This table covers 10 crystals of space group I4/mmm. Its columns give the mean nearest-neighbour distance, formation energy and density. The numbers come from PET-OMAD-S calculations run in UPET. Note the mean atomic mass in the table. It depends only on the formula and is not a calculation result.

```
crystal      mean nearest-neighbour distance (Å)  formation energy (eV/atom)  mean atomic mass (u)  density (g/cm³)
LaAu2Si2                                  2.6141                       −0.71                 117.8             10.3
ZrAg2                                     2.8665                       −0.09                 102.3              9.3
AgTe2Se                                   2.8775                       −0.03                 110.5              7.3
BaSr3Ag8As8                               2.7860                       −0.46                  93.1              7.1
Zr3TiN4                                   2.2230                       −1.92                  47.2              7.0
YSc2GaN4                                  2.1709                       −1.45                  38.1              5.4
CsZr2As2                                  2.9338                       −0.70                  93.0              5.1
YSc2AlN4                                  2.1402                       −1.69                  32.7              4.8
YSc2BN4                                   1.8772                       −1.10                  30.7              4.5
Al2Si                                     2.7387                        0.11                  27.3              3.0
```

Which crystal has the highest formation energy? The answer is Al2Si, with 0.11 eV/atom. The lowest formation energy is found for Zr3TiN4, with −1.92 eV/atom. There is a tendency in the table. Crystals with a higher formation energy generally show a larger mean nearest-neighbour distance. It holds for most crystals, but not necessarily for all.

Not every crystal follows this trend. Compare Al2Si with CsZr2As2. Al2Si has the higher formation energy of the two, 0.11 eV/atom against −0.70 eV/atom. Yet its mean nearest-neighbour distance is smaller, 2.7387 Å against 2.9338 Å. Likewise, YSc2BN4 and Zr3TiN4 do not fit the tendency. The formation energy of YSc2BN4, −1.10 eV/atom, is higher than the −1.92 eV/atom of Zr3TiN4. Even so, YSc2BN4 has the smaller mean nearest-neighbour distance. Its value is 1.8772 Å, while Zr3TiN4 has 2.2230 Å. Keep one limit in mind. These calculations do not show whether all of these crystals can be made. Some are known only on paper.